## Table of maximum shift of a host atom and defect formation energy, barium interstitials

Here are maximum shift of a host atom and defect formation energy of 9 barium interstitials. Every number comes from a PET-OMat-S calculation in UPET 0.3.1.

\begin{tabular}{lrrrr}
\hline
crystal & crystal structure & defect & max. shift of a host atom (Å) & defect formation energy (eV) \\
\hline
BaBr2 & Pnma & Ba interstitial, cell of 25 atoms & 1.255 & 9.547 \\
BaZrO3 & cubic perovskite & Ba interstitial, cell of 41 atoms & 0.647 & 9.306 \\
Ba3MgTaNbO9 & P3m1 & Ba interstitial, cell of 31 atoms & 1.568 & 7.933 \\
BaAl9Fe2 & P6/mmm & Ba interstitial, cell of 25 atoms & 1.307 & 5.043 \\
BaSi2 & P4\_332 & Ba interstitial, cell of 25 atoms & 3.127 & 3.863 \\
Ba3SrSi8 & R32 & Ba interstitial, cell of 25 atoms & 1.473 & 3.229 \\
BaS & rock salt & Ba interstitial, cell of 33 atoms & 0.535 & 3.174 \\
Ba2CuSeO2 & P4/mmm & Ba interstitial, cell of 25 atoms & 2.812 & 1.326 \\
BaSrIn4As4 & P-3m1 & Ba interstitial, cell of 31 atoms & 0.390 & -0.153 \\
\hline
\end{tabular}

The defect formation energy of the Ba interstitial in BaBr2 is the highest in the set (9.547 eV), and that of the Ba interstitial in BaSrIn4As4 is the lowest (-0.153 eV). Sorted by defect formation energy, the maximum shift of a host atom values are scattered without a clear pattern. All defects are neutral. Energies refer to atoms exchanged with the pure elements.